The table below gives the elastic constant C12 and Poisson's ratio of 13 crystals that contain magnesium, as calculated with SevenNet-0 in SevenNet 0.13.0.

\begin{tabular}{lrr}
\hline
crystal & C12 (GPa) & Poisson's ratio \\
\hline
MgCdS2 (P-4m2) & 30.9 & 0.35 \\
Mg6ZnSe7 (R-3m) & 51.0 & 0.32 \\
MgPd (CsCl type) & 88.1 & 0.40 \\
Ba3Mg2CdB3O9F3 (R3) & 66.9 & 0.35 \\
MgB2 (P6/mmm) & 127.3 & 0.29 \\
Mg6CdSn (P4/mmm) & 31.5 & 0.42 \\
MgMn2F6 (P-3m1) & 73.9 & 0.40 \\
NaMgPt4 (P-6) & 122.7 & 0.40 \\
Mg3Te2Se (I-4m2) & 21.3 & 0.34 \\
MgZnO2 (P-4m2) & 57.1 & 0.34 \\
MgSe (rock salt) & 48.8 & 0.29 \\
MgHfCdGeO6 (R3) & 126.8 & 0.30 \\
Mg2Ni3B (R-3m) & 117.1 & 0.34 \\
\hline
\end{tabular}

Of all crystals listed, MgB2 has the highest elastic constant C12, at 127.3 GPa, and Mg3Te2Se the lowest, at 21.3 GPa. Within this table, the elastic constant C12 gives no clear indication of the Poisson's ratio. For MgCdS2 and Mg6CdSn, the elastic constant C12 is nearly the same, 30.9 GPa against 31.5 GPa. Their Poisson's ratios, however, are clearly different, 0.35 against 0.42.